### Band gap, lattice parameter a and density of states near the Fermi level computed for crystals of space group P6_3mc

For 7 crystals of space group P6_3mc, the table reports the band gap, lattice parameter a and density of states near the Fermi level, computed at the rev-vdW-DF2 level in CP2K 2026.2.

| crystal | band gap (eV) | a (Å) | DOS within 0.2 eV of the Fermi level (states/eV per atom) |
|---|---|---|---|
| TaSeS | 0.00 | 3.39 | 0.81 |
| ReSeS | 0.00 | 3.17 | 0.76 |
| SnSeS | 0.00 | 3.82 | 0.44 |
| NbPC2 | 0.00 | 3.04 | 0.74 |
| WS2 | 0.00 | 3.20 | 0.37 |
| NbSeS | 0.00 | 3.41 | 0.91 |
| TiS2 | 0.00 | 3.39 | 0.14 |

The lattice parameter a does not follow the density of states near the Fermi level in any evident way within this set. Separating the 4 crystals that contain selenium from the others gives mean values of the lattice parameter a of 3.45 Å and 3.21 Å, respectively. Values of the lattice parameter a lie between 3.04 Å, for NbPC2, and 3.82 Å, for SnSeS.